Crystals of space group Fmm2, net spin moment per atom outside the frozen 4f shells and volume per atom

Table of net spin moment per atom outside the frozen 4f shells and volume per atom, calculated with PBE in VASP 6.6.1, covering 6 crystals of space group Fmm2.

| crystal | net moment per atom, without frozen 4f (μB) | volume per atom (Å³) |
|---|---|---|
| SmCo9NiAu3 | 1.098 | 14.3 |
| PrCo10Pb3C | 0.665 | 14.7 |
| Nd2Sc2Mn4Ge7 | 0.268 | 17.7 |
| TbCr4In8 | 0.000 | 21.6 |
| Tb3Fe4Sn4 | 0.000 | 21.6 |
| Nd10CrSi3Ge2 | 0.059 | 27.0 |

The largest volume per atom in the table is that of Nd10CrSi3Ge2 (27.0 Å³), the smallest that of SmCo9NiAu3 (14.3 Å³). In crystals whose net spin moment per atom outside the frozen 4f shells is larger, the volume per atom is mostly smaller. The trend fails for Nd10CrSi3Ge2 and TbCr4In8. Although the net spin moment per atom outside the frozen 4f shells of Nd10CrSi3Ge2 is larger (0.059 μB, against 0.000 μB), its volume per atom is larger, at 27.0 Å³ against 21.6 Å³.